## Films that contain carbon: work function and surface energy

For 11 films that contain carbon, we calculate the work function and surface energy with PBE, running the calculations in Quantum ESPRESSO, and collect the results in the table below.

| crystal | crystal structure | film | work function (eV) | surface energy (J/m²) |
|---|---|---|---|---|
| YNi2B2C(100) | I4/mmm | 5.3 Å | 4.1 | 2.144 |
| Ti4CN(100) | Cmmm | 10.6 Å | 3.6 | 2.587 |
| Nb5CN4(001) | I4/m | 8.8 Å | 3.3 | 1.177 |
| ZrC(001) | rock salt | 14.1 Å | 4.0 | 1.584 |
| Ti6CN5(010) | C2/m | 9.0 Å | 3.1 | 2.603 |
| TaSiC2(10-10) | P6_3mc | 8.4 Å | 4.0 | 1.553 |
| ZrHf4C2N3(010) | Imm2 | 4.6 Å | 2.7 | 1.679 |
| HfNbC2(010) | Pmmn | 6.9 Å | 3.5 | 1.498 |
| Si2GeC(11-20) | P3m1 | 5.3 Å | 5.1 | 1.012 |
| ScVC2(10-10) | R-3m | 4.4 Å | 3.8 | 2.869 |
| NbC(110) | zinc blende | 5.1 Å | 3.9 | 1.925 |

Si2GeC(11-20) has the largest work function in the table, 5.1 eV, while ZrHf4C2N3(010) has the smallest, 2.7 eV. In these crystals, the surface energy does not follow the work function in any clear way. Split the table in two: 4 crystals contain nitrogen and average a work function of 3.2 eV, and the remaining ones average 4.1 eV.